## Calculated electron affinity and ionisation energy of sheets that contain tellurium

The following table gathers 8 sheets that contain tellurium. For each of them, the electron affinity and ionisation energy were obtained by calculation with HSE06@PBE in GPAW 26.7.0. A word on the structures: they were relaxed with PBEsol before the calculations reported here.

```
crystal        electron affinity (eV)  ionisation energy (eV)
ZrTe2                             4.8                     5.7
In3Te2S                           3.6                     6.0
In2TeS                            3.3                     5.6
BiSb3Te4SeS                       4.1                     5.1
Bi2Sb2Te2SeS3                     4.5                     6.1
PbBi2Te4                          4.1                     5.5
BiSb3Te4S2                        4.0                     5.2
As4Te3S3                          4.5                     4.9
```

The electron affinity spans a range from 3.3 eV for In2TeS up to 4.8 eV for ZrTe2. The electron affinity and the ionisation energy do not appear to be related in any clear way for these crystals.